# Table of net spin moment per atom, work function, density of states near the Fermi level and surface energy for films with (001) faces

The net spin moment per atom, work function, density of states near the Fermi level and surface energy in this table were calculated for 8 films with (001) faces with PBEsol. The calculations were run in Quantum ESPRESSO.

<table>
<tr><th>crystal</th><th>crystal structure</th><th>film</th><th>net moment per atom (μB)</th><th>work function (eV)</th><th>DOS within 0.2 eV of the Fermi level (states/eV per atom)</th><th>surface energy (J/m²)</th></tr>
<tr><td>FeF2(001)</td><td>rutile</td><td>7.1 Å</td><td>1.3</td><td>4.152</td><td>0.4</td><td>0.544</td></tr>
<tr><td>MnO(001)</td><td>rock salt</td><td>13.0 Å</td><td>2.3</td><td>3.104</td><td>0.5</td><td>0.645</td></tr>
<tr><td>MnP(001)</td><td>Pnma</td><td>8.7 Å</td><td>0.8</td><td>4.981</td><td>0.7</td><td>2.445</td></tr>
<tr><td>FeB(001)</td><td>Cmcm</td><td>5.9 Å</td><td>0.7</td><td>5.111</td><td>0.8</td><td>3.449</td></tr>
<tr><td>MnGa(001)</td><td>P2_13</td><td>9.4 Å</td><td>1.3</td><td>4.327</td><td>0.8</td><td>1.506</td></tr>
<tr><td>CoCu2(001)</td><td>I4/mmm</td><td>16.5 Å</td><td>0.6</td><td>4.744</td><td>0.9</td><td>1.877</td></tr>
<tr><td>Co2Ni3(001)</td><td>Immm</td><td>6.1 Å</td><td>1.2</td><td>4.416</td><td>1.1</td><td>2.940</td></tr>
<tr><td>Ni(001)</td><td>fcc</td><td>6.9 Å</td><td>0.7</td><td>5.022</td><td>1.8</td><td>2.669</td></tr>
</table>

Where the work function is larger, the net spin moment per atom is mostly smaller. For FeB(001) (work function 5.111 eV, net spin moment per atom 0.7 μB) and CoCu2(001) (work function 4.744 eV, net spin moment per atom 0.6 μB), the tendency fails: the larger work function belongs to FeB(001), yet its net spin moment per atom is larger.